This entry covers 7 crystals of space group R3m. Their minimum optical phonon frequency and density were calculated with PBE, using VASP 6.6.1. Mean atomic masses are taken from the formulas.

```
crystal,min. optical phonon at Γ (cm⁻¹),mean atomic mass (u),density (g/cm³)
AlBN2,304.37,16.5,3.276
MgSiN2,203.78,20.1,3.015
GaInN2,102.92,53.1,6.343
In2TeC,55.54,92.3,5.967
MgPbS2,36.26,73.9,4.257
Y2Pt2SbP,29.59,120.1,8.819
ZnPb3Se3S,11.37,119.5,6.081
```

In this table, the minimum optical phonon frequency tends to be lower where the mean atomic mass is higher. Compare In2TeC with MgPbS2. The mean atomic mass of In2TeC is higher, at 92.3 u versus 73.9 u. Its minimum optical phonon frequency, at 55.54 cm⁻¹ versus 36.26 cm⁻¹, is higher all the same. AlBN2 has the highest minimum optical phonon frequency in the table, at 304.37 cm⁻¹. ZnPb3Se3S has the lowest, at 11.37 cm⁻¹.